Fermi velocity and density of states near the Fermi level for a set of crystals of three elements

Listed below are 9 crystals of three elements together with their Fermi velocity and density of states near the Fermi level, as calculated in CP2K at the PBEsol level. We take the structures as relaxed with PBE, a separate method from the one behind the tabulated values.

| crystal | structure | mean Fermi velocity (×10⁵ m/s) | DOS within 0.2 eV of the Fermi level (states/eV per atom) |
|---|---|---|---|
| TiTaAl2 | P2/m | 2.871 | 0.897 |
| Al2NiW | Heusler | 3.622 | 0.837 |
| TaWSi2 | R-3m | 4.589 | 0.745 |
| VWN2 | P4/mmm | 4.392 | 0.729 |
| NbMoN2 | P3m1 | 3.164 | 0.602 |
| AlCuTe2 | R-3m | 5.922 | 0.479 |
| TiNbN2 | P4/mmm | 7.877 | 0.463 |
| TaWC2 | R-3m | 7.529 | 0.373 |
| Li2AgSn | Heusler | 10.628 | 0.297 |

There is a tendency, rather than a strict rule, for a higher density of states near the Fermi level to accompany a lower Fermi velocity. The trend does not hold for TaWSi2 and NbMoN2. Although the density of states near the Fermi level of TaWSi2 is higher (0.745 states/eV per atom against 0.602 states/eV per atom), its Fermi velocity of 4.589 ×10⁵ m/s is higher than the 3.164 ×10⁵ m/s of NbMoN2. The density of states near the Fermi level ranges from 0.297 states/eV per atom for Li2AgSn up to 0.897 states/eV per atom for TiTaAl2.